Results for crystals that contain tantalum: densities of states near the Fermi level

This table covers 10 crystals that contain tantalum. Their densities of states near the Fermi level come from r2SCAN calculations run in VASP. The geometries used here were relaxed with PBE in an earlier step. The mean atomic mass is not a calculated result but follows from the formula.

| crystal | structure | mean atomic mass (u) | DOS within 0.2 eV of the Fermi level (states/eV per atom) |
|---|---|---|---|
| TaW3Mo3 | Cm | 145.8 | 0.409 |
| Ta2C | CdI2 type | 124.6 | 0.222 |
| Ta2AlGa | Cmmm | 114.7 | 0.371 |
| Ta2NbCN2 | Pm | 82.5 | 0.213 |
| TaAlCo2 | P4/mmm | 81.4 | 0.663 |
| HfTaO4 | R-3m | 70.6 | 0.891 |
| Ba2TaRuO6 | Fm-3m | 65.3 | 0.343 |
| TaVC2 | P4/mmm | 64.0 | 0.498 |
| TiTaSi4 | Amm2 | 56.9 | 0.414 |
| ScTaGe2S6 | Fm-3m | 56.4 | 0.216 |

No clear link between the mean atomic mass and the density of states near the Fermi level appears in these data.